This section reports the Young's modulus, Poisson's ratio and mean nearest-neighbour distance of 15 crystals of two elements. The values were calculated with CP2K 2026.2, using LDA.

```
crystal              Young's modulus (GPa)  Poisson's ratio  mean nearest-neighbour distance (Å)
SiC7 (P-43m)                         821.1            0.122                                 1.61
BP (zinc blende)                     387.3            0.126                                 1.94
GeC (P3m1)                           395.9            0.166                                 1.95
Ge3C (P-4m2)                         194.8            0.218                                 2.13
ScN (rock salt)                      409.8            0.190                                 2.22
TiS3 (P2_1/m)                         68.7            0.266                                 2.23
Si3Sn (C2/m)                         130.3            0.230                                 2.38
SiGe3 (P-4m2)                        142.2            0.203                                 2.39
Al2Co (CdI2 type)                    164.4            0.288                                 2.40
As3P (R-3m)                          109.9            0.208                                 2.40
In2S3 (P-3m1)                         55.1            0.283                                 2.56
Se3S (Im-3m)                          52.1            0.403                                 2.72
ScI3 (P-31m)                          23.7            0.238                                 2.84
CaAl2 (cubic Laves)                  110.0            0.193                                 2.93
La3Sn (Cu3Au type)                    67.4            0.280                                 3.50
```

An inverse relation between mean nearest-neighbour distance and Young's modulus is observed: a larger mean nearest-neighbour distance mostly goes with a lower Young's modulus. A counterexample is Al2Co, whose mean nearest-neighbour distance (2.40 Å) is larger than that of TiS3 (2.23 Å) but whose Young's modulus (164.4 GPa) is higher than the value for TiS3 (68.7 GPa). The lowest Young's modulus was calculated for ScI3, 23.7 GPa, whereas SiC7 reaches the highest Young's modulus in the set, 821.1 GPa.